# Indium vacancies in crystals that contain oxygen: maximum shift of a host atom, maximum atomic spin moment and outward shift of the neighbours

Below are 12 indium vacancies in crystals that contain oxygen. For each one the table gives the maximum shift of a host atom, maximum atomic spin moment and outward shift of the neighbours, as calculated with PBEsol in VASP 6.6.1.

```
crystal	crystal structure	defect	max. shift of a host atom (Å)	max. spin moment of an atom (μB)	mean outward shift of neighbours (Å)
GaInO3	Cm	In vacancy (4-fold site), cell of 29 atoms	0.30	0.649	0.1
AlGaIn2O6	Cm	In vacancy (4-fold site), cell of 29 atoms	0.34	0.606	-0.1
TaInO4	P2/c	In vacancy, cell of 23 atoms	0.33	0.560	0.1
YInO3	R32	In vacancy, cell of 29 atoms	0.44	0.455	0.3
ScGaIn2O6	R3	In vacancy (site 1 of 2), cell of 39 atoms	0.38	0.418	0.2
ZnIn4CdO8	F-43m	In vacancy, cell of 27 atoms	0.26	0.407	0.2
AlIn3O6	R3	In vacancy (site 2 of 3), cell of 39 atoms	0.35	0.405	0.2
Mg2AlIn3O8	R-3m	In vacancy, cell of 27 atoms	0.17	0.366	0.2
MgAlInO4	Imma	In vacancy, cell of 27 atoms	0.12	0.333	0.1
InBO3	R-3c	In vacancy, cell of 39 atoms	0.14	0.248	0.1
GaIn3Cu4O8	P-3m1	In vacancy (site 2 of 2), cell of 47 atoms	0.24	0.231	0.2
AlInCu2O4	R-3m	In vacancy, cell of 31 atoms	0.20	0.218	0.1
```

The table spans maximum atomic spin moment values from 0.218 μB for the In vacancy in AlInCu2O4 up to 0.649 μB for the In vacancy in GaInO3. There is a general tendency for the maximum atomic spin moment to be larger in crystals whose maximum shift of a host atom is larger. Exceptions exist. Take the In vacancy in ScGaIn2O6: its maximum shift of a host atom, 0.38 Å, is larger than that of the In vacancy in GaInO3, 0.30 Å. Yet its maximum atomic spin moment, 0.418 μB, is smaller than that of the In vacancy in GaInO3, 0.649 μB. The In vacancy in AlInCu2O4 also breaks the pattern relative to the In vacancy in MgAlInO4. With 0.20 Å, its maximum shift of a host atom is larger than the 0.12 Å of the In vacancy in MgAlInO4, while its maximum atomic spin moment is smaller, at 0.218 μB compared with 0.333 μB.